# Calculated band gap, work function and mean nearest-neighbour distance for films that contain tellurium

In this section we look at 14 films that contain tellurium, whose band gap, work function and mean nearest-neighbour distance were calculated with PBEsol in Quantum ESPRESSO and are given in the table below.

| crystal | crystal structure | film | band gap (eV) | work function (eV) | mean nearest-neighbour distance (Å) |
|---|---|---|---|---|---|
| RbMnTe2(100) | I-4m2 | 8.6 Å | 0.00 | 4.0 | 2.862 |
| Zr5Te4(110) | I4/m | 7.6 Å | 0.00 | 3.7 | 2.886 |
| Li2GaPTe(110) | P4/mmm | 5.0 Å | 0.00 | 5.0 | 2.529 |
| Rh3Te4(001) | C2/m | 5.9 Å | 0.00 | 4.8 | 2.596 |
| PdTe(10-10) | NiAs type | 3.6 Å | 0.00 | 4.7 | 2.699 |
| KMo3Te3(0001) | P6_3/m | 11.4 Å | 0.00 | 4.4 | 2.803 |
| NiTe2(10-10) | – | 10 Å, Te at the surface | 0.00 | 4.8 | 2.516 |
| TiWTe8(100) | P422 | 12.9 Å | 0.00 | 4.8 | 2.829 |
| Ni3Te4Cl2(10-10) | – | 10 Å, Cl at the surface | 0.00 | 5.5 | 2.461 |
| CdGeTe2(100) | – | 12 Å, Cd at the surface | 0.00 | 4.7 | 2.880 |
| PdTe2(10-10) | – | 10 Å, Te at the surface | 0.00 | 4.9 | 2.651 |
| NiTe(10-10) | NiAs type | 10.3 Å | 0.00 | 4.7 | 2.577 |
| Pb5Te2S3(11-20) | R-3m | 6.5 Å | 0.00 | 4.3 | 2.842 |
| InTe(110) | rock salt | 13.1 Å | 0.00 | 4.4 | 3.005 |

The mean nearest-neighbour distance ranges from 2.461 Å for Ni3Te4Cl2(10-10) up to 3.005 Å for InTe(110). The table suggests that the work function generally runs against the mean nearest-neighbour distance: crystals whose mean nearest-neighbour distance is larger mostly have a work function that is smaller. Looking closely, TiWTe8(100) and NiTe(10-10) do not fit the pattern. The mean nearest-neighbour distance is 2.829 Å for TiWTe8(100) and 2.577 Å for NiTe(10-10), while the work function is 4.8 eV for TiWTe8(100) and 4.7 eV for NiTe(10-10), so the work function of TiWTe8(100) is larger. A similar mean nearest-neighbour distance does not guarantee a similar work function. For Zr5Te4(110) and CdGeTe2(100) the mean nearest-neighbour distance is 2.886 Å and 2.880 Å, but the work function is 3.7 eV and 4.7 eV.